VASP 6.6.1 calculations with EV93 gave the electronic permittivity, birefringence and band gap of the 9 crystals that contain oxygen tabulated below. Structures had been relaxed with r2SCAN before these calculations.

| crystal | electronic relative permittivity | birefringence, extraordinary less ordinary index | band gap (eV) |
|---|---|---|---|
| Al2CuAgO4 (P-6m2) | 5.5 | -0.189 | 1.1 |
| AlAgO2 (P3m1) | 5.2 | 0.159 | 1.5 |
| LaAgO2 (P6_3/mmc) | 4.5 | -0.048 | 3.3 |
| Ba3SrNb2O9 (P-3m1) | 4.4 | -0.099 | 3.2 |
| Ba2SrCaNb2O9 (P-3m1) | 4.3 | -0.111 | 3.2 |
| BaO (rock salt) | 4.0 | 0.000 | 2.5 |
| SrCa3Nb2O9 (P-3m1) | 3.8 | -0.178 | 3.3 |
| BaSrCa2Nb2O9 (P-3m1) | 3.8 | -0.193 | 3.4 |
| MgAl2O4 (R3m) | 3.0 | -0.009 | 5.1 |

The band gap and the birefringence show no clear relation in this table. Crystals that contain calcium (3 in the table) average -0.161 in birefringence, the remaining ones -0.031. Calculations of this kind do not show whether all of these crystals can be made. Some exist only on paper.